Crystals that contain chlorine: band gaps

We calculated band gaps for 18 crystals that contain chlorine. The runs used MS2 in GPAW 26.7.0. Results are in the table. Geometry relaxation was done with a different method, r2SCAN, before these calculations. The calculations do not give the mean atomic mass. The formula fixes it.

```
crystal               structure  band gap (eV)  mean atomic mass (u)
CsTlCl3        cubic perovskite            0.0                    89
CsGaCl3        cubic perovskite            0.0                    62
Pd2Sb2PCl                  P2_1            0.0                    87
Pt2Sb2PCl                  P2_1            0.0                   117
CsSnIBrCl                P4/mmm            0.3                    99
CsSnBr2Cl                P4/mmm            0.5                    89
GaCdS2Cl                   P2/m            1.1                    56
Cs2SnPbBr2Cl4            I4/mmm            1.2                    89
K2SnPbCl6                P4/mmm            1.3                    62
K2PtCl4                  P4/mmm            1.9                    59
LiScAg2Cl6                Fm-3m            2.1                    48
CsCdCl3        cubic perovskite            2.2                    70
CsAg2BrCl2                 Cmcm            2.5                    83
CsAg2IBrCl                 Amm2            2.5                    98
Rb2SnCl6                  Fm-3m            3.1                    56
Na2LiScCl6                Fm-3m            4.3                    31
NaCl                  rock salt            6.0                    29
LiCl                  rock salt            7.2                    21
```

For crystals that contain lithium (3 of them), the average band gap is 4.5 eV. For the others it is 1.5 eV. In most cases, a higher mean atomic mass goes with a smaller band gap. An exception: CsAg2IBrCl has a higher mean atomic mass than CsGaCl3 (98 u, 62 u), but a larger band gap (2.5 eV, 0.0 eV).